**Refractive index at 589 nm, shear modulus and minimum optical phonon frequency of crystals that contain oxygen**

Each row of the table is one of 9 crystals that contain oxygen, and the columns give the refractive index at 589 nm, shear modulus and minimum optical phonon frequency. These numbers were not measured but calculated, with PBEsol in VASP 6.6.1.

| crystal | structure | refractive index at 589 nm | shear modulus (GPa) | min. optical phonon at Γ (cm⁻¹) |
|---|---|---|---|---|
| Li2TaBiO6 | R3 | 3.239 | 81.86 | 155.94 |
| SiSn6O8 | F-43m | 2.847 | 21.35 | -53.17 |
| ZrSnPb2O6 | P4/mmm | 2.812 | 83.11 | -119.73 |
| Sr2ZrTiO6 | P4/mmm | 2.536 | 103.91 | -251.74 |
| LaGaO3 | cubic perovskite | 2.381 | 109.17 | 64.18 |
| CaWO4 | I4_1/a | 2.269 | 28.71 | 72.90 |
| Mg5HgO6 | P-6m2 | 2.002 | 23.03 | -171.59 |
| SiO2 | P3_221 | 1.605 | 39.48 | 121.54 |
| MoPbO3 | cubic perovskite | 0.935 | 55.89 | 45.97 |

Sorting the crystals by shear modulus does not bring any order into the refractive index at 589 nm. In this table, the two properties are not clearly related. Of all the crystals in the table, Li2TaBiO6 has the highest refractive index at 589 nm, at 3.239, and MoPbO3 has the lowest refractive index at 589 nm, at 0.935.

When you read the table, look out for negative numbers. They stand for imaginary frequencies, and an imaginary frequency means the structure is not stable as it is. It is worth keeping in mind that these calculations do not show whether every crystal here can be made. Some are known only on paper.